Table of band gap, volume per atom, formation energy and lattice parameter c for crystals of space group P1 that contain phosphorus

The table holds calculated band gap, volume per atom, formation energy and lattice parameter c. It covers 8 crystals of space group P1 that contain phosphorus. The calculations used LDA in CP2K 2026.2.

```
crystal         band gap (eV)  volume per atom (Å³)  formation energy (eV/atom)  c (Å)
Al10GaInP6N6            0.000                  14.9                       −0.77   9.12
Sc2Al6Ga3InP12          1.507                  21.1                       −0.56  10.04
ScAl6Ga3In2P12          1.454                  21.1                       −0.51  10.06
Al6GaBP8                1.232                  18.7                       −0.51   7.52
Al2GaInP4               1.165                  21.1                       −0.46   7.79
AlGa3In2AsP5            1.245                  21.8                       −0.36   8.80
Ga4In2SbAs3P2           0.215                  23.9                       −0.27   7.07
Ga2In4As3P3             0.161                  24.3                       −0.25   7.10
```

ScAl6Ga3In2P12 has the largest lattice parameter c in the table, 10.06 Å. Ga4In2SbAs3P2 has the smallest lattice parameter c, 7.07 Å. There is a negative tendency. Where the lattice parameter c is larger, the formation energy is mostly lower. Not every pair fits. For ScAl6Ga3In2P12 the lattice parameter c is 10.06 Å and the formation energy is −0.51 eV/atom. For Al10GaInP6N6 they are 9.12 Å and −0.77 eV/atom. The formation energy of ScAl6Ga3In2P12 is higher, although its lattice parameter c is larger.